Effective hole mass and density of selected crystals that contain phosphorus

The table lists the effective hole mass and density of 11 crystals that contain phosphorus, calculated at the WC level with GPAW.

\begin{tabular}{lrr}
\hline
crystal & hole mass (mₑ) & density (g/cm³) \\
\hline
Mg3AsP (Pmm2) & 0.6 & 2.61 \\
AlP (wurtzite) & 0.4 & 2.35 \\
BaMg2P2 (P-3m1) & 0.3 & 3.34 \\
Al3AsP2 (P3m1) & 0.3 & 2.83 \\
Al3AsP2 (I-4m2) & 0.3 & 2.83 \\
AlB2AsP2 (I-4m2) & 0.3 & 3.42 \\
Al3As2P (Cc) & 0.3 & 3.28 \\
Al3As2P (Cm) & 0.3 & 3.28 \\
Al4As3P (Amm2) & 0.3 & 3.39 \\
AlGa3AsP3 (Cm) & 0.2 & 3.97 \\
Ga2In2AsP3 (Amm2) & 0.1 & 4.74 \\
\hline
\end{tabular}

Of all entries, Ga2In2AsP3 shows the highest density, 4.74 g/cm³, whereas the density of AlP, 2.35 g/cm³, is the lowest. In general, the density is lower where the effective hole mass is larger, although the relation is not strict. This tendency is not without exceptions. Although Mg3AsP has the larger effective hole mass (0.6 mₑ against 0.4 mₑ for AlP), its density of 2.61 g/cm³ is higher than that of AlP, 2.35 g/cm³.